Films with (001) faces: surface energy and mean nearest-neighbour distance

Here we collect 13 films with (001) faces together with their surface energy and mean nearest-neighbour distance. Every value was calculated with CHGNet 0.3.0, using the chgnet package.

\begin{tabular}{lrrrr}
\hline
crystal & crystal structure & film & surface energy (J/m²) & mean nearest-neighbour distance (Å) \\
\hline
VF2(001) & rutile & 4.9 Å & 0.79 & 2.03 \\
CoNiAs2(001) & Pnnm & 7.2 Å & 0.82 & 2.33 \\
TaSi2(001) & I4/mmm & 12.3 Å & 0.66 & 2.63 \\
ZrHfO4(001) & P2\_1/c & 10.7 Å & 1.00 & 2.02 \\
GdP(001) & rock salt & 8.5 Å & 0.50 & 2.83 \\
Co2SiGe(001) & P2\_1 & 9.0 Å & 1.13 & 2.31 \\
TiGe2O6(001) & C2 & 17.6 Å & 0.26 & 1.77 \\
TaAlO4(001) & P2/c & 7.3 Å & 1.12 & 1.87 \\
WSi2(001) & I4/mmm & 3.9 Å & 0.83 & 2.55 \\
AlGaS3(001) & C2/m & 20.6 Å & 0.41 & 2.30 \\
HfSiO4(001) & I4\_1/a & 10.5 Å & 0.68 & 1.74 \\
MoO2(001) & P4\_2/mnm & 6.4 Å & 1.02 & 1.92 \\
Fe2MoB4(001) & Immm & 12.5 Å & 1.10 & 1.94 \\
\hline
\end{tabular}

- In this table, the mean nearest-neighbour distance and the surface energy show no clear relation to each other.
- The mean nearest-neighbour distance hardly differs between Co2SiGe(001) (2.31 Å) and AlGaS3(001) (2.30 Å). Their surface energies, however, are quite different, 1.13 J/m² against 0.41 J/m².
- Of all the crystals in the table, Co2SiGe(001) has the highest surface energy, 1.13 J/m², and TiGe2O6(001) the lowest, 0.26 J/m².